**Calculated band gaps of crystals of space group I-42m that contain sulfur**

Listed below are the band gaps of 11 crystals of space group I-42m that contain sulfur, as obtained from calculations at the MVS level with VASP 6.6.1. All structures were first relaxed using r2SCAN, and the present calculations were performed on these relaxed structures. The column for mean atomic mass is derived from the chemical formulae rather than from the calculations.

```
crystal,mean atomic mass (u),band gap (eV)
GaTlCu2S4,66.2,0.3
GaAg2BiS4,77.8,1.1
GaInAg2S4,66.1,1.4
GaCu2BS4,42.0,1.4
ScGaCu2S4,46.3,1.5
AlGaCu2S4,44.0,1.8
ScGaAg2S4,57.3,2.0
AlGaAg2S4,55.1,2.1
Be2InCuS4,40.6,2.6
Be2GaCuS4,34.9,2.8
Be2AlCuS4,29.6,2.8
```

On the whole, a higher mean atomic mass is accompanied by a smaller band gap. ScGaAg2S4 and GaCu2BS4 go against this tendency. ScGaAg2S4 has the higher mean atomic mass of the two (57.3 u against 42.0 u). Yet its band gap is larger: 2.0 eV against 1.4 eV. The tendency is also not borne out by AlGaAg2S4 and AlGaCu2S4. In this case the crystal with the higher mean atomic mass, AlGaAg2S4 at 55.1 u versus 44.0 u, has the larger band gap, 2.1 eV against 1.8 eV. For GaTlCu2S4 the mean atomic mass is 66.2 u, for GaInAg2S4 it is 66.1 u, practically the same. Their band gap, however, is 0.3 eV and 1.4 eV respectively. Of the crystals in the table, 3 contain beryllium. Their band gap averages 2.7 eV, against 1.4 eV for the others.

Whether all of these crystals can actually be made is not shown by calculations of this kind, and some of them exist only on paper.